## Crystals that contain barium: density, band gap and volume per atom

The table below lists the density, band gap and volume per atom of 8 crystals that contain barium, calculated with PBE in VASP 6.6.1.

```
crystal   structure  density (g/cm³)  band gap (eV)  volume per atom (Å³)
BaBr           Pmmm             3.57           0.00                  50.5
BaS              P1             3.43           2.51                  41.0
BaY          P4/mmm             4.35           0.00                  43.2
BaHgI4         P4mm             4.74           0.00                  49.4
Ba2SnF6       Fm-3m             5.10           2.29                  18.4
BaTiO3       P4/mmm             5.91           1.68                  13.1
BaCd3Se4      P-4m2             4.84           0.97                  33.9
CsBa3        I4/mmm             3.15           0.00                  71.9
```

The band gap and the volume per atom tend to run in opposite directions: where the band gap is larger, the volume per atom is usually smaller. Compare BaS and BaTiO3: the band gap is 2.51 eV for BaS and 1.68 eV for BaTiO3, so BaS has the larger band gap. Its volume per atom, however, is larger: 41.0 Å³ against 13.1 Å³.